Crystals of space group Pm-3m: calculated density, Young's modulus and heat capacity at 300 K

I calculated the density, Young's modulus and heat capacity at 300 K of 7 crystals of space group Pm-3m with PET-OMAD-S in UPET and list the results in the table below.

```
crystal   density (g/cm³)  Young's modulus (GPa)  isobaric heat capacity at 300 K (J/(K·mol of atoms))
Y3PbC                7.04                    150                                                  23.2
TiNb3C4              7.23                    382                                                  18.7
Lu3InN              10.91                    159                                                  23.3
Sr3SnO               5.00                     86                                                  24.4
Sc3InO               5.21                    151                                                  22.4
Ca4Te3Se             4.34                     64                                                  25.0
NbO                  7.36                    302                                                  20.6
```

TiNb3C4 shows the highest Young's modulus in the table, 382 GPa, while Ca4Te3Se shows the lowest, 64 GPa. Across the table, the heat capacity at 300 K and the Young's modulus broadly move in opposite directions. An exception: Lu3InN has a higher heat capacity at 300 K than Y3PbC (23.3 J/(K·mol of atoms) against 23.2 J/(K·mol of atoms)), yet its Young's modulus of 159 GPa is higher than the 150 GPa of Y3PbC.